We calculated the density, volume per atom and band gap of 9 crystals that contain hydrogen. The method was PBEsol. The calculations ran in VASP. The mean atomic mass comes from the formula alone. No calculation was needed for it.

\begin{tabular}{lrrrrr}
\hline
crystal & structure & density (g/cm³) & mean atomic mass (u) & volume per atom (Å³) & band gap (eV) \\
\hline
ZrZnH6 & R-3m & 5.06 & 20.33 & 6.67 & 0.00 \\
NaAlH2CO5 & Imma & 2.47 & 14.40 & 9.68 & 5.14 \\
BaSrLi2H6 & P4/mmm & 3.54 & 24.49 & 11.50 & 1.73 \\
LiCdH2 & P4/mmm & 4.37 & 30.34 & 11.52 & 0.00 \\
PbH2O2 & Cm & 6.87 & 48.24 & 11.65 & 2.31 \\
CaMgH4 & I4\_1md & 1.51 & 11.40 & 12.52 & 2.93 \\
LiAg3Sn2H4 & C2 & 6.72 & 57.20 & 14.12 & 0.00 \\
Ag4AsH & R-3m & 9.19 & 84.57 & 15.29 & 0.00 \\
EuH2 & rutile & 5.30 & 51.33 & 16.09 & 0.00 \\
\hline
\end{tabular}

The highest density in the table belongs to Ag4AsH, at 9.19 g/cm³. The lowest belongs to CaMgH4, at 1.51 g/cm³. The density and the mean atomic mass tend to rise together. There may be exceptions. Compare ZrZnH6 with BaSrLi2H6. ZrZnH6 has a density of 5.06 g/cm³, BaSrLi2H6 one of 3.54 g/cm³. Still, ZrZnH6 has a lower mean atomic mass, with 20.33 u against 24.49 u. The lower density of BaSrLi2H6 comes from the room its atoms take up. Each atom has 11.50 Å³, against 6.67 Å³ in ZrZnH6. This outweighs the larger mean atomic mass of BaSrLi2H6.